Calculated maximum atomic spin moments for crystals of space group R3m

For 16 crystals of space group R3m I computed the maximum atomic spin moments with r2SCAN in VASP, and the results are collected in the table below. These calculations start from structures that had already been relaxed with PBE+U. The mean atomic mass in the table is not a calculated result but follows directly from the formula.

\begin{tabular}{lrr}
\hline
crystal & mean atomic mass (u) & max. spin moment of an atom (μB) \\
\hline
Li3Ni3OF7 & 24.71 & 1.7 \\
NaV3Fe2O8 & 29.68 & 4.1 \\
LiFe3Co2O8 & 30.02 & 4.0 \\
MgMn5O7F & 30.71 & 4.5 \\
LaMn3F15 & 30.98 & 2.8 \\
Co3AsO7 & 33.06 & 2.9 \\
FeCo3Ni8O16 & 34.22 & 3.9 \\
CdFe4NiO8 & 37.32 & 4.1 \\
BaV3O6 & 38.61 & 1.7 \\
SrV6Pb2O18 & 40.58 & 0.0 \\
Rb2ZnFeF6 & 40.61 & 3.7 \\
Ba2SrV2O8 & 45.55 & 0.0 \\
Cs2CoNiF6 & 49.74 & 2.7 \\
Cs2MnCuF6 & 49.83 & 4.6 \\
Zn3CrTlO6 & 49.86 & 2.9 \\
V3CrPb4O13 & 59.12 & 2.8 \\
\hline
\end{tabular}

SrV6Pb2O18 and Rb2ZnFeF6 have nearly the same mean atomic mass (40.58 u and 40.61 u), yet their maximum atomic spin moment differs clearly, at 0.0 μB and 3.7 μB. The maximum atomic spin moment does not follow the mean atomic mass in any clear way in this set. Splitting the table, the 5 crystals that contain vanadium come to a mean maximum atomic spin moment of 1.7 μB, and the others to 3.4 μB.

These results do not show whether each crystal can be made in practice, and some of them exist only on paper.